**Results for point defects in crystals that contain indium: distance to the site's neighbours and change in volume per atom**

For 12 point defects in crystals that contain indium, the table lists distance to the site's neighbours and change in volume per atom. These are calculated values, obtained with PBEsol in Quantum ESPRESSO.

```
crystal     crystal structure                                           defect  mean distance to neighbours (Å)  change in volume (%)
InTe                   I4/mcm                                           25% Zn                             2.69                  -8.7
In5As2P3                I-4m2                                           20% Si                             2.38                  -5.4
In3Sb2As                 Imm2  25% S, −0.75% biaxial strain in the (100) plane                             2.66                  -1.8
InHgPt                   P3m1                       Si-doped, cell of 36 atoms                             2.46                  -1.1
InAuO2                   R-3m                                          7.14% N                             2.09                  -0.3
In5BP2N4                 P3m1                       Sn-doped, cell of 36 atoms                             2.12                   0.7
Sc2Al2InN5               R-3m                                           25% Zr                             2.27                   0.8
ScInN2                   R-3m                                            25% C                             2.37                   2.3
In2Ge2O7                 C2/m                       Sb-doped, cell of 33 atoms                             1.93                   2.5
AlGaIn2O6                  R3                       Sn-doped, cell of 40 atoms                             2.09                   2.6
InBAsN                   P3m1                                          11.1% S                             1.93                   3.4
AlGaIn2O4               P-3m1                       Sn-doped, cell of 32 atoms                             2.05                   4.0
```

Broadly, the larger the change in volume per atom, the smaller the distance to the site's neighbours, though the rule is not strict. There are exceptions, such as ScInN2 with 25% C compared with InAuO2 with 7.14% N. The change in volume per atom is larger for ScInN2 with 25% C, at 2.3 % rather than -0.3 %, and yet the distance to the site's neighbours is larger, at 2.37 Å rather than 2.09 Å. The 4 crystals that contain oxygen have a mean distance to the site's neighbours of 2.04 Å, compared with 2.36 Å for the rest.